Calculated densities of crystals of space group F-43m

Listed below are the calculated densities of 15 crystals of space group F-43m. The calculations were done with PBE in VASP 6.6.1. No calculation is needed for the mean atomic mass, which follows from the formula.

```
crystal	density (g/cm³)	mean atomic mass (u)
Ba4AlAs	4.35	109
VSbS4	4.73	50
AuBiCl4	6.50	91
Hf3S5	4.07	87
SrTi2O4	3.61	35
Na4AlO	1.56	22
LuWTe4	8.94	145
Cu5Pt2	7.88	101
NbPO4	5.27	31
HoSiI4	5.54	117
SnH5	4.99	21
ScPbS4	5.31	63
In4PtSe	7.96	122
MgNb2O4	3.96	39
Y5Ti	4.40	82
```

The highest density in the table belongs to LuWTe4, with 8.94 g/cm³, and the lowest density to Na4AlO, with 1.56 g/cm³. In most cases, a higher density goes together with a higher mean atomic mass.

A comparison of NbPO4 with Hf3S5 runs against this tendency: NbPO4 has a higher density (5.27 g/cm³ against 4.07 g/cm³), and yet its mean atomic mass, 31 u, is lower than the 87 u of Hf3S5. The volume per atom is 35.5 Å³ for Hf3S5 and 9.9 Å³ for NbPO4. Since density is mean atomic mass over volume per atom, this larger volume makes Hf3S5 the less dense crystal even though its atoms are heavier on average. If the table is split into the 4 crystals that contain oxygen and the others, the mean density is 3.60 g/cm³ for the first group and 5.88 g/cm³ for the second.

With PBE, volumes tend to come out slightly larger than measured, which makes the densities slightly too low.